Here we consider 12 crystals of space group Immm and report their minimum optical phonon frequency, maximum zone-centre phonon frequency without LO shift and mean nearest-neighbour distance, which were calculated at the MACE-MPA-0 level with MACE.

\begin{tabular}{lrrr}
\hline
crystal & min. optical phonon at Γ (cm⁻¹) & max. phonon at Γ, no LO shift (cm⁻¹) & mean nearest-neighbour distance (Å) \\
\hline
ReB4 & 187 & 706.5 & 1.889 \\
Sc2TaN3O & -220 & 827.9 & 1.948 \\
Y2TaN3O & -161 & 797.1 & 2.071 \\
Ti2MoN3 & -33 & 487.7 & 2.105 \\
Lu2Al3N5 & -213 & 750.6 & 2.112 \\
Ti5C2N3 & 151 & 624.5 & 2.116 \\
Nb2WCN2 & -66 & 581.8 & 2.132 \\
La2TaN3O & -93 & 661.4 & 2.145 \\
Ta2Nb3N5 & -130 & 523.9 & 2.189 \\
Co3Ni2Si10 & 86 & 363.2 & 2.322 \\
Fe3Pt2 & 75 & 201.0 & 2.643 \\
Ge2PbSe3 & -90 & 158.5 & 2.842 \\
\hline
\end{tabular}

The highest maximum zone-centre phonon frequency without LO shift in the table belongs to Sc2TaN3O (827.9 cm⁻¹), and the lowest to Ge2PbSe3 (158.5 cm⁻¹). In most cases, a crystal with a higher maximum zone-centre phonon frequency without LO shift than another has a smaller mean nearest-neighbour distance. Among the departures from this tendency is La2TaN3O. Its maximum zone-centre phonon frequency without LO shift of 661.4 cm⁻¹ exceeds the 487.7 cm⁻¹ of Ti2MoN3, whereas its mean nearest-neighbour distance (2.145 Å) is larger than the 2.105 Å found for Ti2MoN3. If we separate the 8 crystals that contain nitrogen from the rest, their mean maximum zone-centre phonon frequency without LO shift is 656.9 cm⁻¹, against 357.3 cm⁻¹ for the others. When one element is replaced by the next down its group of the periodic table, the maximum zone-centre phonon frequency without LO shift falls at each step: Sc2TaN3O 827.9 cm⁻¹, Y2TaN3O 797.1 cm⁻¹, La2TaN3O 661.4 cm⁻¹.

A negative entry in this table of phonon frequencies should be read as an imaginary frequency. Such a frequency indicates that the structure is not stable in this form.